## Point defects in crystals that contain copper: defect formation energy and density of states near the Fermi level

Calculations with r2SCAN in GPAW 26.7.0 gave the defect formation energy and density of states near the Fermi level of the 11 point defects in crystals that contain copper in this table.

```
crystal   crystal structure                                                       defect  defect formation energy (eV)  DOS within 0.4 eV of the Fermi level (states/eV per atom)
CuPt                   R-3m                                 Pt vacancy, cell of 31 atoms                          1.83                                                       0.50
Al4CuRu              P4/mmm                          Cu-on-Ru antisite, cell of 24 atoms                          0.26                                                       0.41
MgCu2           cubic Laves                                 Cu vacancy, cell of 23 atoms                          0.98                                                       0.35
MgCuSi                P-62m  Cu-on-Si antisite (next to 6 Cu and 3 Mg), cell of 27 atoms                          0.03                                                       0.34
MgCuSn         half-Heusler                             B interstitial, cell of 25 atoms                          3.00                                                       0.28
Cu3Au            Cu3Au type                             H interstitial, cell of 33 atoms                          0.36                                                       0.28
Cu                      fcc                             H interstitial, cell of 28 atoms                          0.53                                                       0.27
LiBeCuIr              F-43m                          Li-on-Be antisite, cell of 32 atoms                          1.42                                                       0.27
Al3CuAg                P3m1                          Cu-on-Ag antisite, cell of 30 atoms                         −0.62                                                       0.26
SrCuSb             P6_3/mmc                                 Sb vacancy, cell of 23 atoms                          3.97                                                       0.24
AlCu                   C2/m                   Cu vacancy (site 2 of 3), cell of 29 atoms                          0.51                                                       0.20
```

At 3.97 eV, the defect formation energy of the Sb vacancy in SrCuSb is the highest. At −0.62 eV, that of the Cu-on-Ag antisite in Al3CuAg is the lowest. Sorting by defect formation energy does not sort the crystals by density of states near the Fermi level in any clear way. For the 3 crystals that contain aluminium, the mean defect formation energy is 0.05 eV. For the rest it is 1.52 eV. All defects are neutral. Their energies refer to atoms exchanged with the pure elements.